### Surface energy, minimum direct gap and mean nearest-neighbour distance across films that contain copper

The rows hold 13 films that contain copper. Their surface energy, minimum direct gap and mean nearest-neighbour distance are calculated values, obtained with PBE in GPAW 26.7.0.

| crystal | crystal structure | film | surface energy (J/m²) | minimum direct gap (eV) | mean nearest-neighbour distance (Å) |
|---|---|---|---|---|---|
| Al2CuAgO4(11-20) | P-6m2 | 5.8 Å | 1.086 | 1.1 | 1.86 |
| GaCuS2(110) | I-42d | 9.5 Å | 0.417 | 1.2 | 2.28 |
| TiCu4S4(001) | I-42m | 10.7 Å | 0.256 | 1.3 | 2.30 |
| CuBiTeO(100) | P4/nmm | 8.1 Å | 0.252 | 0.3 | 2.35 |
| InCuSeS(010) | Cc | 12.1 Å | 0.339 | 0.5 | 2.38 |
| GaCuSe2(110) | I-42d | 8.1 Å | 0.327 | 1.0 | 2.39 |
| GaCuAsBr(11-20) | R3m | 6.1 Å | 0.309 | 1.1 | 2.40 |
| CuSbSe2(010) | Pnma | 8.1 Å | 0.169 | 0.9 | 2.44 |
| CaCuP(11-20) | P6_3/mmc | 6.1 Å | 1.111 | 0.5 | 2.47 |
| SrCuP(11-20) | P6_3/mmc | 4.1 Å | 0.816 | 0.9 | 2.48 |
| GaCuTe2(110) | I-42d | 8.6 Å | 0.295 | 1.0 | 2.57 |
| AlCuTe2(110) | I-42d | 6.5 Å | 0.283 | 0.4 | 2.58 |
| CuI(10-10) | wurtzite | 14.9 Å | 0.080 | 1.4 | 2.60 |

At the top for minimum direct gap stands CuI(10-10), with 1.4 eV. At the bottom stands CuBiTeO(100), with 0.3 eV. The mean nearest-neighbour distance does not follow the minimum direct gap in any clear way. Split the table. The 3 crystals that contain tellurium average 0.6 eV in minimum direct gap, the remaining ones 1.0 eV.